### Elastic constant C44 and elastic constant C12 of crystals of three elements

Here we list 8 crystals of three elements together with their elastic constant C44 and elastic constant C12. The values are results of SevenNet-0 calculations that we run in SevenNet.

<table>
<tr><th>crystal</th><th>C44 (GPa)</th><th>C12 (GPa)</th></tr>
<tr><td>In7As6P (R3m)</td><td>15.9</td><td>31.1</td></tr>
<tr><td>CaGeS2 (R-3m)</td><td>40.1</td><td>49.6</td></tr>
<tr><td>Ni3Si5Bi (P3m1)</td><td>0.9</td><td>100.1</td></tr>
<tr><td>TiNbO4 (I4_1/a)</td><td>25.0</td><td>152.4</td></tr>
<tr><td>AlCu2Ru (F-43m)</td><td>57.7</td><td>157.7</td></tr>
<tr><td>TaNbV4 (F-43m)</td><td>50.3</td><td>179.3</td></tr>
<tr><td>TiZnO3 (R-3c)</td><td>79.6</td><td>186.0</td></tr>
<tr><td>Fe8CoNi3 (P-3m1)</td><td>53.9</td><td>213.4</td></tr>
</table>

In most cases, a higher elastic constant C12 goes together with a higher elastic constant C44. One departure is seen for Ni3Si5Bi, whose elastic constant C12 of 100.1 GPa is higher than the 31.1 GPa of In7As6P, while its elastic constant C44 of 0.9 GPa is lower than the 15.9 GPa of In7As6P. At the top of the range for elastic constant C44 stands TiZnO3 with 79.6 GPa. At the bottom stands Ni3Si5Bi with 0.9 GPa.